**Calculated minimum direct gap and effective hole mass of crystals of three elements**

The table below lists the minimum direct gap and effective hole mass I have calculated so far for 6 crystals of three elements, using PBEsol+D3 in PySCF. The crystal structures used here had already been relaxed with PBEsol before I ran these calculations. Unlike the other columns, the mean atomic mass needs no calculation beyond the formula.

| crystal | mean atomic mass (u) | minimum direct gap (eV) | hole mass (mₑ) |
|---|---|---|---|
| BaSeS3 (P2_1/m) | 62.5 | 0.70 | 0.589 |
| Al6AsP5 (P3m1) | 32.6 | 2.12 | 0.378 |
| Al3As2P (Cmc2_1) | 43.6 | 1.92 | 0.336 |
| ZnCd3S4 (P-43m) | 66.4 | 1.15 | 0.289 |
| ZnCd3Te4 (P-43m) | 114.1 | 0.79 | 0.150 |
| ZnCd3Se4 (P-43m) | 89.8 | 0.58 | 0.147 |

The minimum direct gap ranges from 0.58 eV for ZnCd3Se4 to 2.12 eV for Al6AsP5. As far as I can see, the minimum direct gap tends to run against the mean atomic mass: where the mean atomic mass is higher, the minimum direct gap is usually smaller.

I note an exception in ZnCd3S4 compared with BaSeS3: its mean atomic mass is higher (66.4 u versus 62.5 u), while its minimum direct gap is larger (1.15 eV versus 0.70 eV). Replacing one element by the members below it in its group moves the minimum direct gap up at some steps and down at others: ZnCd3S4 1.15 eV, ZnCd3Se4 0.58 eV, ZnCd3Te4 0.79 eV.